## A comparison of mean nearest-neighbour distance and density across crystals of space group I-42m

For this report I calculated the mean nearest-neighbour distance and density of 12 crystals of space group I-42m, using PET-MAD-S 1.6 in UPET, and the results are gathered in the table below. The mean atomic mass was not calculated but simply worked out from each formula.

```
crystal,mean nearest-neighbour distance (Å),mean atomic mass (u),density (g/cm³)
Ga3InTe4,2.873,104.30,5.8
ZrTi3O8,1.894,30.23,4.9
Hf3TiO8,1.974,59.28,9.0
GeSn3O8,1.928,46.40,7.1
MgIn2SnAs4,2.626,84.04,5.0
AlGaAg2S4,2.347,55.09,4.3
ZnBe3O4,1.694,19.55,4.1
CdCu2GeS4,2.300,55.05,4.6
GaInTl2Se4,2.693,113.65,6.8
HfTi3O8,1.893,37.51,6.1
Al4GeSb2Se,2.523,62.88,3.9
Zr3HfS8,2.494,59.05,4.7
```

Crystals whose mean nearest-neighbour distance is larger mostly turn out to have a higher mean atomic mass as well. One exception concerns AlGaAg2S4 and Hf3TiO8. The mean nearest-neighbour distance is larger for AlGaAg2S4 (2.347 Å) than for Hf3TiO8 (1.974 Å), while the mean atomic mass of AlGaAg2S4, at 55.09 u, is lower than that of Hf3TiO8, at 59.28 u. Looking at the mean nearest-neighbour distance, the two ends of the range are Ga3InTe4 at 2.873 Å and ZnBe3O4 at 1.694 Å.